Logged here are 13 crystals of three elements with their longitudinal speed of sound, density, elastic constant C33 and Debye temperature, computed at the SevenNet-l3i5+D3(BJ) level using SevenNet.

```
crystal            longitudinal speed of sound (km/s)  density (g/cm³)  C33 (GPa)  elastic Debye temperature (K)
GaInS3 (R32)                                     4.95              4.6     123.63                         263.54
NaBiSe2 (R-3m)                                   3.21              6.2      50.35                         196.42
La5ScO9 (R3)                                     4.51              6.2      96.48                         289.02
Ga3SbO6 (R3)                                     6.06              6.4     221.93                         460.41
GaInS3 (R3c)                                     4.35              4.6      97.35                         207.33
ScAuO2 (R-3m)                                    4.73              8.2     332.78                         285.32
GaIn4P5 (I-4)                                    4.83              4.7      99.12                         313.63
MgSiO3 (R3c)                                     9.93              4.0     346.17                         913.01
YAl3O6 (R3)                                      8.41              4.6     293.50                         727.87
AlIn2Sb3 (P3m1)                                  3.44              5.2      67.14                         166.23
AlIn2As3 (P3m1)                                  4.27              5.0     102.14                         243.37
Zr4HfO10 (I4/mmm)                                7.22              7.0     455.67                         547.33
HfSiC2 (R3m)                                     5.59              7.3     313.48                         371.60
```

No obvious pattern links the elastic constant C33 of these crystals to their density. Of the crystals listed, 5 contain indium. Their mean density is 4.8 g/cm³, whilst the others come to 6.2 g/cm³.